The table lists the minimum direct gaps of 15 crystals that contain nitrogen, calculated with WC in SIESTA 5.4.2. The crystal structures were relaxed beforehand with PBE. The mean atomic mass is determined by the formula and is independent of the calculations.

| crystal | structure | minimum direct gap (eV) | mean atomic mass (u) |
|---|---|---|---|
| AlGa2N3 | P3m1 | 2.192 | 34.7 |
| ScAl3Ga2N6 | P3m1 | 2.760 | 29.1 |
| Ga3AlN4 | C2/m | 1.260 | 36.5 |
| AlB5N6 | P31m | 5.068 | 13.8 |
| AlN | wurtzite | 4.102 | 20.5 |
| BN | wurtzite | 8.316 | 12.4 |
| Y2AlN3 | P-3m1 | 1.431 | 41.1 |
| Sc2AlInN4 | P2/m | 1.433 | 36.0 |
| AlIn5N6 | R3 | 0.224 | 57.1 |
| HfSi3GeSnN8 | Pm | 2.014 | 40.4 |
| YScAlN3 | P2_1 | 2.228 | 33.8 |
| Si2GeN4 | P2_1/m | 3.640 | 26.4 |
| SiGe5N8 | Pm | 2.241 | 35.9 |
| Zr2SiN4 | I-42d | 1.450 | 38.1 |
| Y3AlN4 | C2/m | 1.103 | 43.7 |

On the whole, the minimum direct gap falls as the mean atomic mass rises, though the trend admits exceptions. One departure from the trend concerns HfSi3GeSnN8 and Ga3AlN4. The mean atomic mass is 40.4 u for HfSi3GeSnN8 and 36.5 u for Ga3AlN4, while the minimum direct gap is 2.014 eV and 1.260 eV respectively, so the minimum direct gap of HfSi3GeSnN8 is larger. Among the crystals listed, BN has the largest minimum direct gap, at 8.316 eV, and AlIn5N6 the smallest minimum direct gap, at 0.224 eV.